This section reports the density, estimated Vickers hardness and elastic constant C44 of 15 crystals that contain arsenic. The values were calculated with UPET 0.3.1, using PET-OMAD-S. The mean atomic mass in the table is not a calculated result but follows from the chemical formula.

| crystal | structure | density (g/cm³) | estimated Vickers hardness (GPa) | mean atomic mass (u) | C44 (GPa) |
|---|---|---|---|---|---|
| B5Sb4As | R3m | 6.03 | 10.80 | 61.60 | 63.72 |
| InBSbAs | R3m | 5.87 | 5.46 | 80.58 | 31.93 |
| In5Sb3As2 | I-4m2 | 5.65 | 3.27 | 108.92 | 29.20 |
| GaIn4SbAs4 | R3m | 5.57 | 3.94 | 95.05 | 22.48 |
| GaIn2As3 | I-4m2 | 5.50 | 4.19 | 87.35 | 36.86 |
| GaBAs2 | P-4m2 | 5.37 | 8.64 | 57.59 | 69.64 |
| AlIn4BAs6 | P3m1 | 5.26 | 3.68 | 78.88 | 23.44 |
| Al3In3As5P | P3m1 | 4.60 | 4.38 | 69.25 | 25.27 |
| AlBAs2 | R3m | 4.29 | 7.47 | 46.91 | 45.23 |
| Al4Sb3As | P-43m | 4.14 | 4.60 | 68.52 | 39.40 |
| Al2InAs2P | P3m1 | 4.08 | 5.06 | 58.27 | 28.64 |
| Al5B2As7 | R3m | 3.99 | 6.24 | 48.64 | 36.72 |
| B5As2P3 | R3m | 3.98 | 18.09 | 29.68 | 107.42 |
| Al6SbAs4P | P3m1 | 3.63 | 4.92 | 51.19 | 28.56 |
| Al2BAsP2 | I-4m2 | 3.12 | 7.30 | 33.61 | 57.91 |

When the crystals are compared in pairs, the one with the higher estimated Vickers hardness usually also has the higher elastic constant C44. This does not hold for Al2InAs2P compared with GaIn2As3. With a higher estimated Vickers hardness, 5.06 GPa versus 4.19 GPa, Al2InAs2P nonetheless has a lower elastic constant C44, 28.64 GPa versus 36.86 GPa.